**Crystals with the rock-salt structure and their calculated elastic constant C12 and lattice parameter a**

Listed below are the elastic constant C12 and lattice parameter a of 11 crystals with the rock-salt structure, as calculated in UPET with PET-MAD-S 1.6.

```json
[
  {"crystal": "LiF", "C12 (GPa)": 43.4, "a (Å)": 4.01},
  {"crystal": "NiO", "C12 (GPa)": 195.6, "a (Å)": 4.11},
  {"crystal": "HfN", "C12 (GPa)": 79.7, "a (Å)": 4.53},
  {"crystal": "ZrC", "C12 (GPa)": 90.1, "a (Å)": 4.72},
  {"crystal": "TiGe", "C12 (GPa)": 20.8, "a (Å)": 5.15},
  {"crystal": "LiBr", "C12 (GPa)": 16.8, "a (Å)": 5.47},
  {"crystal": "BaO", "C12 (GPa)": 45.1, "a (Å)": 5.54},
  {"crystal": "YTe", "C12 (GPa)": 18.0, "a (Å)": 6.15},
  {"crystal": "TlCl", "C12 (GPa)": 8.6, "a (Å)": 6.44},
  {"crystal": "LaTe", "C12 (GPa)": 17.8, "a (Å)": 6.45},
  {"crystal": "TlBr", "C12 (GPa)": 7.0, "a (Å)": 6.68}
]
```

Crystals with a higher elastic constant C12 tend to have a smaller lattice parameter a, although the relation is not strict. Compared with LiF, ZrC has the higher elastic constant C12 (90.1 GPa against 43.4 GPa) and nevertheless the larger lattice parameter a (4.72 Å against 4.01 Å), contrary to the tendency. Of the crystals in the table, NiO has the highest elastic constant C12 (195.6 GPa) and TlBr the lowest (7.0 GPa).